We begin with a table of 12 crystals that contain aluminium and their band gaps. The values come from calculations with r2SCAN0, carried out in VASP. The crystal structures were relaxed beforehand with PBE, a different method from the one used for these values. The mean atomic mass in the table is not a result of the calculations. It follows directly from the formula.

| crystal | mean atomic mass (u) | band gap (eV) |
|---|---|---|
| YAlN2 (P-6m2) | 36.0 | 2.35 |
| Sc2AlInN4 (Pmmm) | 36.0 | 3.03 |
| AlTlH4 (I4/mcm) | 39.2 | 1.54 |
| YSc2AlN4 (P2/m) | 32.7 | 2.38 |
| NbAlO4 (P-4m2) | 30.6 | 4.56 |
| Sc4AlInN6 (Cmmm) | 33.8 | 2.56 |
| YSc2AlN4 (Cccm) | 32.7 | 2.52 |
| ScAlN2 (Pna2_1) | 25.0 | 5.41 |
| AlBN2 (P-6m2) | 16.5 | 5.12 |
| Al2GaSb3 (Cm) | 81.5 | 2.09 |
| Al3SbP2 (Imm2) | 44.1 | 2.34 |
| GaAlSb2 (P3m1) | 85.1 | 1.73 |

Of all the crystals listed, ScAlN2 has the largest band gap, at 5.41 eV. The smallest band gap belongs to AlTlH4, at 1.54 eV. Crystals with a larger band gap tend to have a lower mean atomic mass. We should not read too much into this tendency. For Sc2AlInN4 the band gap is 3.03 eV and for YSc2AlN4 (P2/m) it is 2.38 eV, so Sc2AlInN4 has the larger band gap. Its mean atomic mass, however, is higher, at 36.0 u against 32.7 u.

The calculations describe each crystal as if it existed, but they do not show that it can be made, and some of these crystals exist only on paper.